Calculated work function and surface energy for films with (110) faces

We calculated the work function and surface energy of 13 films with (110) faces. The method was PBE. The program was ABINIT. The results are collected in the table below.

```
crystal       crystal structure    film  work function (eV)  surface energy (J/m²)
K(110)                      bcc  14.9 Å                2.38                   0.11
SrSi2(110)             I4_1/amd   4.7 Å                2.95                   0.61
Li(110)                     bcc   7.3 Å                3.34                   0.50
ScNbSi2(110)             Pmn2_1   9.8 Å                4.05                   1.74
Sn(110)                     fcc   3.4 Å                4.05                   0.41
LiGaAg2(110)            Heusler   6.8 Å                4.12                   0.75
TaC(110)              rock salt   4.8 Å                4.22                   3.43
PbS(110)              rock salt   6.4 Å                4.27                   0.57
Al2Pt(110)         antifluorite   8.4 Å                4.47                   1.32
Ta(110)                     bcc   9.4 Å                4.80                   2.34
Si(110)                I4_1/amd  10.2 Å                4.86                   1.15
W2MoSi6(110)               Fmmm   3.9 Å                4.90                   2.44
Pt(110)                     fcc   5.6 Å                5.47                   1.90
```

- Now compare the surface energy with the work function. Crystals with a higher surface energy mostly have a larger work function as well. This is a tendency, not a strict rule.
- Not every crystal follows this trend. Compare TaC(110) with Si(110). TaC(110) has the higher surface energy of the two, 3.43 J/m² against 1.15 J/m². Yet its work function is smaller, 4.22 eV against 4.86 eV.
- The same kind of exception appears with ScNbSi2(110) and PbS(110). With 1.74 J/m², ScNbSi2(110) has the higher surface energy of the two, since PbS(110) has 0.57 J/m². Its work function, however, is smaller. It is 4.05 eV for ScNbSi2(110) and 4.27 eV for PbS(110).
- Let us start with the work function. Pt(110) has the largest work function in the table, at 5.47 eV. K(110) has the smallest, at 2.38 eV.